Calculations with PBE, performed in VASP, provide the maximum zone-centre phonon frequency without LO shift, elastic constant C11 and lattice parameter c of 7 crystals of space group P4/m, which are shown in the table.

```
crystal    max. phonon at Γ, no LO shift (cm⁻¹)  C11 (GPa)  c (Å)
Li2TaPO6                                 928.25      329.2  3.848
Na2TaNbO6                                867.39      223.1  3.985
Li2TaNbO6                                856.94      237.9  3.940
Li2TaAsO6                                851.90      277.5  3.867
Li2TaSbO6                                838.19      245.0  3.942
Sr2HfSnO6                                742.91      244.5  4.174
Na2LiSbI6                                157.50       13.6  5.859
```

In general, the elastic constant C11 is lower where the lattice parameter c is larger, with some exceptions. The comparison of Li2TaSbO6 with Li2TaNbO6 runs against this pattern. Although Li2TaSbO6 has a larger lattice parameter c (3.942 Å versus 3.940 Å), its elastic constant C11 of 245.0 GPa is higher than that of Li2TaNbO6 (237.9 GPa). The elastic constant C11 decreases steadily along the series Li2TaPO6 329.2 GPa, Li2TaAsO6 277.5 GPa, Li2TaSbO6 245.0 GPa, in which one element is replaced by the next one down its group. The values of elastic constant C11 span the interval between Na2LiSbI6, at 13.6 GPa, and Li2TaPO6, at 329.2 GPa.